**Computed maximum atomic spin moment and gap between filled and empty levels, aluminium vacancies**

The table lists the maximum atomic spin moment and gap between filled and empty levels of 7 aluminium vacancies, calculated with r2SCAN+D3(BJ)-ATM in the unnamed code. The geometries used here come from an earlier relaxation with r2SCAN.

| crystal | crystal structure | defect | max. spin moment of an atom (μB) | gap between filled and empty levels (eV) |
|---|---|---|---|---|
| Al4CdP4Se | R3m | Al vacancy (site 4 of 4), cell of 39 atoms | 0.2 | 0.000 |
| Al2S3 | Cc | Al vacancy (site 2 of 2), cell of 29 atoms | 0.2 | 0.000 |
| YAlO3 | R32 | Al vacancy, cell of 39 atoms | 0.4 | 0.074 |
| TaNbAl2O8 | Pnc2 | Al vacancy (site 2 of 2), cell of 47 atoms | 0.7 | 0.244 |
| AlGa3P2N2 | Cm | Al vacancy, cell of 31 atoms | 0.3 | 0.258 |
| Al3GaO6 | Cm | Al vacancy (site 1 of 3), cell of 29 atoms | 0.6 | 0.442 |
| ScAl2GaN4 | Pm | Al vacancy (site 2 of 2), cell of 31 atoms | 0.6 | 0.794 |

Most crystals with a larger maximum atomic spin moment also show a larger gap between filled and empty levels. The Al vacancy in TaNbAl2O8 departs from the tendency relative to the Al vacancy in Al3GaO6: a larger maximum atomic spin moment (0.7 μB against 0.6 μB) with a smaller gap between filled and empty levels (0.244 eV against 0.442 eV).